We calculated maximum atomic spin moment, density, mean nearest-neighbour distance and degree of spin polarisation near the Fermi level for 14 crystals of space group P-6m2 that contain ruthenium. The method was PBE, and the program was VASP.

| crystal | max. spin moment of an atom (μB) | density (g/cm³) | mean nearest-neighbour distance (Å) | degree of spin polarisation (%) |
|---|---|---|---|---|
| Co3Ni5Ru2 | 1.5 | 9.610 | 2.4970 | 51.74 |
| Co2NiRu | 1.4 | 9.798 | 2.5094 | 46.11 |
| PdRu4Si | 0.7 | 10.618 | 2.5210 | 5.70 |
| Co5Ru3 | 1.7 | 10.148 | 2.5251 | 45.32 |
| Ru4SiPb | 0.6 | 11.492 | 2.5441 | 30.23 |
| Co3Cu5Ru2 | 1.4 | 9.534 | 2.5463 | 15.74 |
| CoCuRu2 | 1.2 | 10.542 | 2.5565 | 14.92 |
| Al5Co3Ru2 | 1.0 | 6.211 | 2.5614 | 13.05 |
| Zn5Co3Ru2 | 1.1 | 8.877 | 2.5726 | 13.73 |
| CoRhRu2 | 1.2 | 11.498 | 2.5776 | 3.40 |
| CoRu2Mo | 1.3 | 10.846 | 2.6071 | 0.87 |
| Co2Ru4WMo | 1.3 | 12.107 | 2.6091 | 0.56 |
| YRu3SiSn | 0.2 | 8.245 | 2.6367 | 12.57 |
| Co3Ag5Ru2 | 1.5 | 10.262 | 2.6382 | 14.67 |

Co3Ag5Ru2 has the largest mean nearest-neighbour distance in the table, at 2.6382 Å. Co3Ni5Ru2 has the smallest, at 2.4970 Å. As a tendency, a higher degree of spin polarisation near the Fermi level goes with a smaller mean nearest-neighbour distance. One exception involves CoCuRu2 and PdRu4Si. Of the two, CoCuRu2 has the higher degree of spin polarisation near the Fermi level, 14.92 % to 5.70 %. Its mean nearest-neighbour distance, at 2.5565 Å, is larger than the 2.5210 Å of PdRu4Si.